**Crystals that contain boron: density and volume per atom**

The table lists the density and volume per atom of 16 crystals that contain boron, all calculated with LDA in the unnamed plane-wave code.

| crystal | structure | density (g/cm³) | volume per atom (Å³) |
|---|---|---|---|
| AlB3N4 | P-6m2 | 2.43 | 9.8 |
| Al2Ga3BSb5As | Cm | 5.29 | 25.1 |
| ThB12 | Fm-3m | 5.68 | 8.1 |
| B2SbP | P-4m2 | 5.12 | 14.1 |
| V6BC3 | Amm2 | 6.60 | 8.9 |
| Sc3B5N8 | P3m1 | 3.24 | 9.6 |
| Al3BAs4 | P-43m | 4.10 | 19.8 |
| BN | R3m | 2.38 | 8.7 |
| FeCoPt2B4 | Pm | 12.54 | 9.1 |
| NbV2B3 | I4/mmm | 6.14 | 10.2 |
| BSb | zinc blende | 6.32 | 17.4 |
| AlGa3B2Sb5As | Cm | 5.61 | 23.2 |
| Ga2BSb3 | Cc | 6.01 | 23.7 |
| AlB3P4 | P-6m2 | 2.17 | 17.5 |
| WB | I4_1/amd | 16.03 | 10.1 |
| Ru3OsB8 | Amm2 | 9.19 | 8.7 |

In this table, density and volume per atom show no clear relation. The density is the mean atomic mass over the volume per atom. For masses in u and volumes in Å³, the factor 1.6605 converts the ratio to g/cm³. Same density roughly, 5.68 g/cm³ for ThB12 and 5.61 g/cm³ for AlGa3B2Sb5As, but a clear gap in volume per atom, 8.1 Å³ against 23.2 Å³.

Keep in mind that LDA usually underestimates volumes a little. The densities are then a little too high. Keep in mind that these calculations say nothing about whether each crystal can be made. Some are known only on paper.